Calculations with PBEsol in GPAW provided the gap between filled and empty levels and maximum atomic spin moment of 7 point defects in crystals that contain aluminium, which are presented in the following table.

```
crystal    crystal structure                                                                defect  gap between filled and empty levels (eV)  max. spin moment of an atom (μB)
AlN              zinc blende                                            Fe-doped, cell of 54 atoms                                     1.087                              3.58
AlFeBi2O6                 R3                                            Sc-doped, cell of 40 atoms                                     0.847                              3.91
AlBN2                   P3m1  Fe-doped, −1.6% biaxial strain in the (0001) plane, cell of 36 atoms                                     0.575                              3.32
Al2TeSe                    –                                      P-doped, sheet, cell of 36 atoms                                     0.106                              0.15
Al2CdS4                  I-4                            Al vacancy (site 1 of 2), cell of 34 atoms                                     0.000                              0.11
ZnAlInO4                Imma                                          In vacancy, cell of 27 atoms                                     0.000                              0.24
Al3Ga4Sb7                R3m                            Al vacancy (site 3 of 3), cell of 41 atoms                                     0.000                              0.09
```

Crystals with a larger maximum atomic spin moment tend to have a larger gap between filled and empty levels as well, although the trend is not without exceptions. An exception is Sc-doped AlFeBi2O6. Its maximum atomic spin moment (3.91 μB) is larger than that of Fe-doped AlN (3.58 μB), yet its gap between filled and empty levels, 0.847 eV, is smaller than the 1.087 eV of Fe-doped AlN.